## Crystals of space group Cm that contain oxygen: band gaps

The following 8 crystals of space group Cm that contain oxygen were calculated with PBEsol in VASP, and the table gives their band gaps. All calculations used geometries relaxed beforehand with PBE. The column of mean atomic mass is included for reference and is determined by composition alone.

| crystal | mean atomic mass (u) | band gap (eV) |
|---|---|---|
| HfTiO4 | 48.39 | 2.46 |
| MgZnCd2Co2O6 | 44.03 | 0.00 |
| HfSiGeSnO8 | 43.83 | 2.22 |
| MgCd2Co3O6 | 43.49 | 0.00 |
| In2SiGeO7 | 40.21 | 2.17 |
| NaSn2HO5 | 37.93 | 0.00 |
| Ga2SiGeO7 | 32.01 | 2.43 |
| Al2SiGeO7 | 24.24 | 3.42 |

The band gap decreases steadily along the series Al2SiGeO7 3.42 eV, Ga2SiGeO7 2.43 eV, In2SiGeO7 2.17 eV. Within this set, the band gap does not follow the mean atomic mass in any evident way.